Calculations with RPBE in Quantum ESPRESSO gave the density of states near the Fermi level and degree of spin polarisation near the Fermi level of 6 crystals of two elements. These values are collected in the table. All structures had first been relaxed with PBEsol. The column of mean atomic mass is not output of the calculations. It is taken from the formula.

```
crystal,mean atomic mass (u),DOS within 0.2 eV of the Fermi level (states/eV per atom),degree of spin polarisation (%)
YCo5 (P6/mmm),63.93,1.488,78.38
Fe3Pb (Fm-3m),93.68,0.878,50.37
GaFe3 (Fm-3m),59.31,0.866,44.72
ZrFe2 (cubic Laves),67.64,0.744,16.42
Fe3Si (Fm-3m),48.91,0.677,16.04
CoSi (Pmmn),43.51,0.662,10.01
```

Ranking by density of states near the Fermi level gives exactly the ranking by degree of spin polarisation near the Fermi level. The degree of spin polarisation near the Fermi level is highest for YCo5 and lowest for CoSi. The values are 78.38 % and 10.01 %.